Crystals of space group Cmcm that contain oxygen: calculated density, Young's modulus, longitudinal speed of sound and Poisson's ratio

The density, Young's modulus, longitudinal speed of sound and Poisson's ratio shown in the table for 7 crystals of space group Cmcm that contain oxygen are not measured but computed, using PET-OMat-S+D3(BJ) as implemented in UPET.

| crystal | density (g/cm³) | Young's modulus (GPa) | longitudinal speed of sound (km/s) | Poisson's ratio |
|---|---|---|---|---|
| SrBiIO2 | 6.6 | 62.55 | 3.3 | 0.24 |
| CrAsO4 | 4.6 | 161.01 | 6.5 | 0.25 |
| SrBiBrO2 | 6.5 | 73.01 | 3.6 | 0.23 |
| NbCrO4 | 4.5 | 139.39 | 6.0 | 0.24 |
| CrSbO4 | 5.3 | 99.89 | 5.1 | 0.30 |
| MgVO3 | 2.9 | 85.99 | 7.3 | 0.37 |
| SrBiClO2 | 6.0 | 53.37 | 3.4 | 0.29 |

SrBiIO2 stands out with a density of 6.6 g/cm³, the highest in the table, while the density of MgVO3, at 2.9 g/cm³, is the lowest. The table suggests that the density runs against the longitudinal speed of sound, so that a higher longitudinal speed of sound generally goes along with a lower density. A counterexample is provided by CrAsO4, whose longitudinal speed of sound of 6.5 km/s is higher than the 6.0 km/s of NbCrO4, while its density (4.6 g/cm³) is nevertheless higher than the 4.5 g/cm³ of NbCrO4. A clear group trend appears in SrBiClO2 6.0 g/cm³, SrBiBrO2 6.5 g/cm³, SrBiIO2 6.6 g/cm³: as one element is exchanged for its heavier neighbour in the same group, the density grows at every step.